Calculated maximum zone-centre phonon frequency without LO shift, shear modulus and density of crystals that contain vanadium

Calculated maximum zone-centre phonon frequency without LO shift, shear modulus and density are given below for 15 crystals that contain vanadium. All values were obtained with SevenNet-l3i5 using SevenNet.

| crystal | structure | max. phonon at Γ, no LO shift (cm⁻¹) | shear modulus (GPa) | density (g/cm³) |
|---|---|---|---|---|
| ScVZn2 | P4/mmm | 251.83 | 29.60 | 5.83 |
| V2MnNiO7 | C2 | 841.28 | 33.40 | 3.88 |
| V6AlAs | Pm-3 | 342.54 | 45.68 | 6.18 |
| Ta2V3C5 | P-6m2 | 784.59 | 126.38 | 9.43 |
| VCr4CuS8 | F-43m | 368.40 | 34.51 | 3.86 |
| HfVO4 | P-42_1m | 769.30 | 83.32 | 7.07 |
| V2PtP2Br2 | C2/m | 468.10 | 33.13 | 6.28 |
| Ta4VN5 | I4/m | 592.15 | 70.46 | 13.31 |
| Y2VGaO7 | Cm | 911.73 | 36.56 | 4.15 |
| Ta4V2C3N3 | P-62m | 704.36 | 124.14 | 12.00 |
| VN | rock salt | 110.88 | 40.35 | 6.15 |
| VMo2C3 | P-6m2 | 745.81 | 159.56 | 7.66 |
| ZrV3Si2Ge2 | Pm | 436.77 | 54.86 | 6.12 |
| VRuO4 | Cmmm | 558.14 | 58.80 | 5.58 |
| ScVCu2 | P4/mmm | 212.02 | 40.80 | 6.02 |

VMo2C3 has the highest shear modulus in the table, at 159.56 GPa, while ScVZn2 has the lowest, at 29.60 GPa. Where the density is higher, the shear modulus is usually higher too, although the relation is not strict. V2PtP2Br2 does not follow this pattern: its density is higher than that of VRuO4 (6.28 g/cm³ against 5.58 g/cm³), yet its shear modulus is lower (33.13 GPa against 58.80 GPa). Comparing ScVZn2 with VCr4CuS8 gives a further exception. Although the density is higher for ScVZn2 (5.83 g/cm³) than for VCr4CuS8 (3.86 g/cm³), the shear modulus of ScVZn2 (29.60 GPa) is lower than that of VCr4CuS8 (34.51 GPa). Splitting the table, the 3 crystals that contain carbon give a mean shear modulus of 136.69 GPa, while the others give 46.79 GPa. Whether each of these crystals can actually be made is not settled by such calculations. Some are known only on paper.